This table collects 12 crystals of space group R32 together with their minimum direct gaps. The values come from calculations with HSE06, run in VASP. Keep in mind that the structures were first relaxed with PBE, and only then were the values calculated with another method. Unlike the other columns, the mean atomic mass is not calculated from the crystal structure but from the formula alone.

| crystal | mean atomic mass (u) | minimum direct gap (eV) |
|---|---|---|
| CeGa2PbO6 | 58 | 1.45 |
| CeIn2PbO6 | 67 | 1.66 |
| LaSc2SbO6 | 45 | 1.95 |
| LaAl2BiO6 | 50 | 3.77 |
| LaAl2BO6 | 30 | 4.73 |
| LaYGa2O6 | 46 | 5.24 |
| LaLuSc2O6 | 50 | 5.40 |
| LaScAl2O6 | 33 | 5.61 |
| ScAlO3 | 24 | 6.39 |
| LaSc3B4O12 | 25 | 6.45 |
| YGa3B4O12 | 27 | 6.61 |
| CsBe2BO3F2 | 28 | 7.67 |

There is a tendency here: a higher mean atomic mass usually goes along with a smaller minimum direct gap. CsBe2BO3F2 and ScAlO3 go against this. With 28 u, CsBe2BO3F2 has the higher mean atomic mass (for ScAlO3 it is 24 u), but the minimum direct gap of CsBe2BO3F2, 7.67 eV, is larger than that of ScAlO3, 6.39 eV. The largest minimum direct gap belongs to CsBe2BO3F2 (7.67 eV), and the smallest to CeGa2PbO6 (1.45 eV). The crystals that contain boron, 4 in all, have a mean minimum direct gap of 6.37 eV, while the other crystals have a mean of 3.93 eV.